**Density of states near the Fermi level, surface energy and work function for films with (11-20) faces that contain ruthenium**

We calculated the density of states near the Fermi level, surface energy and work function of 10 films with (11-20) faces that contain ruthenium with PBEsol, using GPAW. The values are collected below.

```
crystal            crystal structure   film  DOS within 0.2 eV of the Fermi level (states/eV per atom)  surface energy (J/m²)  work function (eV)
RuMo(11-20)                  WC type  4.1 Å                                                        1.3                   2.99                4.16
RuRe(11-20)                     R-3m  9.5 Å                                                        1.0                   3.35                4.45
RhRu(11-20)                     R-3m  8.0 Å                                                        1.4                   3.07                4.46
AgRu(11-20)                  WC type  8.1 Å                                                        1.0                   1.62                4.48
Al4NiRu(11-20)                  R-3m  8.1 Å                                                        0.5                   1.58                4.53
NiRuGe4(11-20)                  R-3m  4.1 Å                                                        0.5                   1.11                4.55
CoRuSi2Sb2(11-20)                R3m  8.3 Å                                                        0.6                   0.86                4.61
NiRu2(11-20)                   P-3m1  5.3 Å                                                        1.5                   2.94                4.62
Ru2N(11-20)                     R-3m  6.8 Å                                                        1.1                   2.15                4.65
IrRuSi4(11-20)                  R-3m  5.7 Å                                                        0.5                   1.56                4.84
```

There is a general tendency for the surface energy to be higher in crystals where the density of states near the Fermi level is higher. Compare NiRu2(11-20) and RuRe(11-20): the density of states near the Fermi level of NiRu2(11-20) is higher (1.5 states/eV per atom against 1.0 states/eV per atom), while its surface energy of 2.94 J/m² is lower than the 3.35 J/m² of RuRe(11-20). RuRe(11-20) has the highest surface energy, at 3.35 J/m². CoRuSi2Sb2(11-20) has the lowest, at 0.86 J/m².